In this example we consider 9 crystals that contain sulfur. For each of them the Poisson's ratio, mean nearest-neighbour distance and Young's modulus were calculated at the MACE-MPA-0 level using MACE, and the results are collected in the following table.

| crystal | structure | Poisson's ratio | mean nearest-neighbour distance (Å) | Young's modulus (GPa) |
|---|---|---|---|---|
| Ge3Te2S | I4/mmm | 0.26 | 2.80 | 76 |
| K2Y2SO3 | Pm | 0.27 | 2.48 | 77 |
| SnPb2TeS2 | C2/c | 0.30 | 2.97 | 49 |
| Zn5Te2SeS2 | R3m | 0.30 | 2.47 | 57 |
| MgSnS3 | Cm | 0.31 | 2.52 | 55 |
| ZnIn4CdS8 | F-43m | 0.34 | 2.52 | 65 |
| La4Te3SO4 | Cm | 0.37 | 2.47 | 56 |
| CaLu2S4 | spinel | 0.39 | 2.69 | 41 |
| CoNiS2 | P-3m1 | 0.43 | 2.34 | 46 |

- Among these crystals, the Poisson's ratio is highest for CoNiS2 and lowest for Ge3Te2S, with values of 0.43 and 0.26 respectively.
- In most cases, a crystal whose Young's modulus is higher has a Poisson's ratio that is lower.
- The tendency does not hold for every pair. Compare ZnIn4CdS8 and SnPb2TeS2: ZnIn4CdS8 has the higher Young's modulus (65 GPa against 49 GPa), while its Poisson's ratio is higher (0.34 against 0.30).
- For Zn5Te2SeS2 the Young's modulus is 57 GPa and for La4Te3SO4 it is 56 GPa, almost the same value. The Poisson's ratio, on the other hand, is 0.30 for Zn5Te2SeS2 and 0.37 for La4Te3SO4.